# Table of volume per atom and density for crystals of two elements

Calculated values, PBE+D3(BJ) in the unnamed code: volume per atom and density for 11 crystals of two elements, one row per crystal. Unlike the other columns, the mean atomic mass is not computed but read off the formula.

```
crystal             mean atomic mass (u)  volume per atom (Å³)  density (g/cm³)
PtPb2 (P-3m1)                      203.2                 25.80            13.07
Bi8Te9 (R-3m)                      165.9                 33.73             8.17
HgSe (zinc blende)                 139.8                 29.40             7.89
ZrTe2 (Cmce)                       115.5                 29.49             6.50
PbO (Pbcm)                         111.6                 19.53             9.49
CuI2 (P4/mmm)                      105.8                 37.40             4.70
CuBr2 (P4/mmm)                      74.5                 29.63             4.17
InS (P-6m2)                         73.4                 26.22             4.65
VS2 (Pa-3)                          38.4                 16.25             3.92
TiO2 (fluorite)                     26.6                  9.21             4.80
MgO (rock salt)                     20.2                  9.31             3.59
```

The density runs from 3.59 g/cm³ for MgO up to 13.07 g/cm³ for PtPb2. I see a tendency for the mean atomic mass to be higher where the density is higher. Compare TiO2 and CuBr2. The density of TiO2 is higher (4.80 g/cm³ against 4.17 g/cm³), and still its mean atomic mass is lower (26.6 u against 74.5 u). For CuBr2 the volume per atom is 29.63 Å³, against 9.21 Å³ for TiO2. This is why CuBr2 is less dense, even with its heavier atoms. There is one more case of this kind. Although the density of PbO (9.49 g/cm³) is higher than that of HgSe (7.89 g/cm³), the mean atomic mass of PbO is lower, 111.6 u compared with 139.8 u for HgSe. Although the atoms of HgSe are heavier than those of PbO, it comes out less dense, because each atom occupies 29.40 Å³ while in PbO it is 19.53 Å³.